### Calculated lattice parameter a, shear modulus, longitudinal speed of sound and density for crystals of space group P-43m

The table lists the lattice parameter a, shear modulus, longitudinal speed of sound and density of 7 crystals of space group P-43m, all calculated with PBE in SIESTA.

```
crystal   a (Å)  shear modulus (GPa)  longitudinal speed of sound (km/s)  density (g/cm³)
Hg4SeS3    6.00                 17.6                                3.45              7.5
Zn3CdO4    4.76                 39.3                                5.65              5.7
Cd3HgS4    5.91                 16.9                                3.98              5.4
Cd4TeSe3   6.34                 13.9                                3.39              5.3
Mg4TeSe3   6.16                 14.9                                4.34              3.3
Al4PN3     4.70                 81.0                                9.30              2.9
Al4P3N     5.24                 55.8                                8.27              2.5
```

As the shear modulus goes up, the lattice parameter a mostly goes down. The trend fails for Hg4SeS3 and Cd3HgS4. Hg4SeS3 leads in shear modulus, 17.6 GPa to 16.9 GPa, and yet its lattice parameter a of 6.00 Å is larger than the 5.91 Å of Cd3HgS4.